Here we look at 9 crystals of space group Pmmm. For each one, the table gives the Debye temperature, density and lattice parameter a, calculated with r2SCAN using the unnamed plane-wave code.

\begin{tabular}{lrrr}
\hline
crystal & elastic Debye temperature (K) & density (g/cm³) & a (Å) \\
\hline
TiNbCu2 & 334.17 & 7.7 & 2.7737 \\
TiTaAl2 & 435.29 & 7.2 & 2.8284 \\
MnAlNiRh & 470.26 & 7.8 & 3.0548 \\
ScAl2InN4 & 810.07 & 5.4 & 3.0924 \\
Sc2AlInN4 & 779.40 & 5.4 & 3.1120 \\
MnGaNiRh & 368.75 & 9.1 & 3.2438 \\
MnInNiRh & 345.77 & 9.4 & 3.3825 \\
Ta3AgPtW3 & 276.23 & 17.5 & 3.4346 \\
AgPtW3Mo3 & 362.13 & 15.2 & 3.9646 \\
\hline
\end{tabular}

The Debye temperature spans a range from 276.23 K for Ta3AgPtW3 up to 810.07 K for ScAl2InN4. These are the lowest and highest values in the table. Comparing any two crystals in the table, the one with the higher Debye temperature will usually have the lower density. This is a general pattern rather than a rule without exceptions. We can see an exception when we compare MnGaNiRh with TiNbCu2. MnGaNiRh has the higher Debye temperature (368.75 K against 334.17 K), and yet its density of 9.1 g/cm³ is higher than the 7.7 g/cm³ of TiNbCu2. If we pick out the 4 crystals that contain aluminium, their mean Debye temperature comes to 623.75 K. The others have a mean Debye temperature of 337.41 K.